Calculated volume per atom and density of crystals of space group Pmn2_1

The volume per atom and density of 20 crystals of space group Pmn2_1 were calculated with PBEsol. The program was GPAW 26.7.0. The results are in the table. The mean atomic mass does not come from the calculations. It is found from the formula alone.

```
crystal     volume per atom (Å³)  mean atomic mass (u)  density (g/cm³)
ZnGeN2                     11.56                 41.51              6.0
CdCu2SiO4                  11.76                 41.45              5.9
Zn3WN4                     12.03                 54.50              7.5
Cr2AsP                     12.72                 52.47              6.9
TiTaCo2Si2                 12.85                 67.14              8.7
NiPdSi2                    13.31                 55.32              6.9
ZrMnSi2                    14.28                 50.58              5.9
CoAuSiGe                   14.63                 89.15             10.1
ZrPtSi2                    15.49                 85.62              9.2
TiPdGe2                    15.64                 74.89              8.0
ZrHfSi2                    17.03                 81.47              7.9
ZnGa4Au                    17.36                 90.21              8.6
NbTeO                      17.54                 78.83              7.5
InCuAgSn                   19.80                101.24              8.5
Zr2SiPb                    20.62                104.43              8.4
LiGaSeS                    21.71                 46.92              3.6
LaLu2ScS6                  22.04                 72.62              5.5
Ge3Sn                      25.61                 84.15              5.5
Ge2SnPb                    29.93                117.79              6.5
GaAgTe2                    30.06                108.20              6.0
```

GaAgTe2 has the largest volume per atom in the table, 30.06 Å³. The smallest volume per atom belongs to ZnGeN2, with 11.56 Å³. Crystals with a larger volume per atom mostly have a higher mean atomic mass as well. LiGaSeS has a larger volume per atom than CoAuSiGe (21.71 Å³ against 14.63 Å³). Yet its mean atomic mass is lower: 46.92 u against 89.15 u. LaLu2ScS6 and ZrPtSi2 give a second exception. LaLu2ScS6 has the larger volume per atom, 22.04 Å³ against 15.49 Å³. Yet its mean atomic mass is lower, at 72.62 u against 85.62 u for ZrPtSi2. Now group the crystals. Those that contain tin number 3. Their volume per atom averages 25.11 Å³, against 16.51 Å³ for the others.